### Crystals that contain aluminium: calculated volumes per atom

Calculations with MACE-MPA-0+D3(BJ) in MACE provided the volumes per atom of 11 crystals that contain aluminium, which are listed in the table below. Unlike the other columns, the mean atomic mass is obtained from the formula rather than from the calculations.

| crystal | structure | volume per atom (Å³) | mean atomic mass (u) |
|---|---|---|---|
| AlIn3Se4 | P3m1 | 28.82 | 85.92 |
| AlInSbP | R3m | 26.97 | 73.63 |
| AlBiS3 | P3m1 | 23.59 | 66.43 |
| AlGa3SbP3 | R3m | 22.02 | 56.35 |
| Al5InAs5P | Cm | 23.12 | 54.61 |
| AlIn2N3 | P3m1 | 13.91 | 49.77 |
| AlIn2N3 | Cmc2_1 | 13.67 | 49.77 |
| AlInS3 | Cm | 20.16 | 47.60 |
| AlCuS2 | I-42d | 18.15 | 38.66 |
| Al2InN3 | P3m1 | 11.99 | 35.13 |
| MgAl2C2 | P-3m1 | 11.30 | 20.46 |

With 28.82 Å³, the volume per atom of AlIn3Se4 is the largest in the table. That of MgAl2C2, 11.30 Å³, is the smallest. Crystals with a larger volume per atom tend to have a higher mean atomic mass as well. One counterexample is AlCuS2, whose volume per atom of 18.15 Å³ is larger than that of AlIn2N3 (Cmc2_1) (13.67 Å³). Its mean atomic mass of 38.66 u is nevertheless lower than the 49.77 u found for AlIn2N3 (Cmc2_1). The 3 crystals that contain nitrogen have a mean volume per atom of 13.19 Å³, while the others average 21.77 Å³.